Computed elastic constant C12 and maximum zone-centre phonon frequency without LO shift for crystals that contain zirconium

The following table gives the elastic constant C12 and maximum zone-centre phonon frequency without LO shift for 16 crystals that contain zirconium. Every entry is the result of an HSE06 calculation performed with the unnamed plane-wave code.

| crystal | structure | C12 (GPa) | max. phonon at Γ, no LO shift (cm⁻¹) |
|---|---|---|---|
| ZrCdN2 | P3m1 | 120.83 | 659 |
| ZrNiGe2 | P4/nmm | 58.76 | 269 |
| Zr3Al3Cu2Pt | P-62m | 80.68 | 352 |
| Zr3Al3Cu2Rh | P-62m | 90.29 | 357 |
| ZrTiC2 | P-3m1 | 129.21 | 720 |
| ZrCoGe2 | P4/nmm | 93.56 | 325 |
| Zr3Al3NiCu2 | P-62m | 81.00 | 350 |
| ZrNbC2 | P-3m1 | 128.83 | 710 |
| MgZrN2 | P3m1 | 132.96 | 683 |
| ZrV3C4 | Pm-3m | 141.19 | 831 |
| Zr3C2N | I4/mmm | 132.03 | 617 |
| ZrC | rock salt | 109.10 | 408 |
| Zr3Al3Cu2Pd | P-62m | 80.74 | 339 |
| ZrTa2SiC4 | P3m1 | 146.70 | 721 |
| Zr3HfCN3 | Pm-3m | 122.26 | 562 |
| Zr2N2O | I4/mmm | 134.55 | 758 |

- There is a tendency, though not a strict one, for the elastic constant C12 to increase with the maximum zone-centre phonon frequency without LO shift.
- I note an exception in Zr3Al3Cu2Pt and ZrCoGe2. Although Zr3Al3Cu2Pt has a higher maximum zone-centre phonon frequency without LO shift (352 cm⁻¹) than ZrCoGe2 (325 cm⁻¹), its elastic constant C12 of 80.68 GPa is lower than the 93.56 GPa found for ZrCoGe2.
- The maximum zone-centre phonon frequency without LO shift ranges from 269 cm⁻¹ for ZrNiGe2 to 831 cm⁻¹ for ZrV3C4.